## Calculated values for elemental crystals, volume per atom, Fermi velocity and density of states near the Fermi level

The following table gives calculated volume per atom, Fermi velocity and density of states near the Fermi level for 13 elemental crystals. The calculations used HSE06 and were carried out in VASP.

```
crystal  structure  volume per atom (Å³)  mean Fermi velocity (×10⁵ m/s)  DOS within 0.2 eV of the Fermi level (states/eV per atom)
Cu             fcc                 11.94                           14.84                                                        0.2
Cu             bcc                 12.00                           14.03                                                        0.2
Cu             hcp                 12.01                           13.39                                                        0.2
Ru             hcp                 13.22                            9.34                                                        0.6
Ru             fcc                 13.28                            9.14                                                        0.8
Ti             hcp                 17.03                            4.84                                                        0.5
Au             fcc                 17.57                           16.60                                                        0.2
Ag             bcc                 17.94                           16.28                                                        0.2
Nb             hcp                 18.27                            6.25                                                        1.0
Li             fcc                 20.46                            9.63                                                        0.4
Li            R-3m                 20.49                            9.39                                                        0.4
Li             bcc                 20.66                           10.30                                                        0.4
Sb             bcc                 26.07                           16.66                                                        0.5
```

Sorting by density of states near the Fermi level and by Fermi velocity gives broadly opposite orders, since crystals with a higher density of states near the Fermi level tend to have a lower Fermi velocity. Sb and Cu (hcp) go against this tendency. The density of states near the Fermi level of Sb (0.5 states/eV per atom) is higher than that of Cu (hcp) (0.2 states/eV per atom), yet its Fermi velocity (16.66 ×10⁵ m/s) is higher than the Fermi velocity of Cu (hcp) (13.39 ×10⁵ m/s).